The following table gives mean nearest-neighbour distance and elastic constant C11 for 10 crystals of space group P4/mmm. The values were obtained from PBE calculations performed with VASP.

```
crystal	mean nearest-neighbour distance (Å)	C11 (GPa)
GaBi	3.335	73
BaMg4Si3	2.778	106
ZrHfGe2	2.728	176
ZrHfSi2	2.687	178
VAl	2.662	309
Mg2CdPCl3	2.619	92
ZrHfC2	2.339	454
ZrVN2	2.209	418
HfTiPb2O6	2.161	287
VMoC2	2.133	572
```

Crystals with a higher elastic constant C11 tend to have a smaller mean nearest-neighbour distance. The tendency does not hold for ZrHfGe2 compared with Mg2CdPCl3. Although the elastic constant C11 of ZrHfGe2 is higher, 176 GPa as opposed to 92 GPa, its mean nearest-neighbour distance of 2.728 Å is larger than the 2.619 Å of Mg2CdPCl3.

A further exception concerns ZrHfC2 and HfTiPb2O6. ZrHfC2 has the higher elastic constant C11 (454 GPa against 287 GPa), yet its mean nearest-neighbour distance (2.339 Å) is larger than that of HfTiPb2O6 (2.161 Å). The elastic constant C11 decreases monotonically along the series ZrHfC2 454 GPa, ZrHfSi2 178 GPa, ZrHfGe2 176 GPa, in which only one element changes down its group.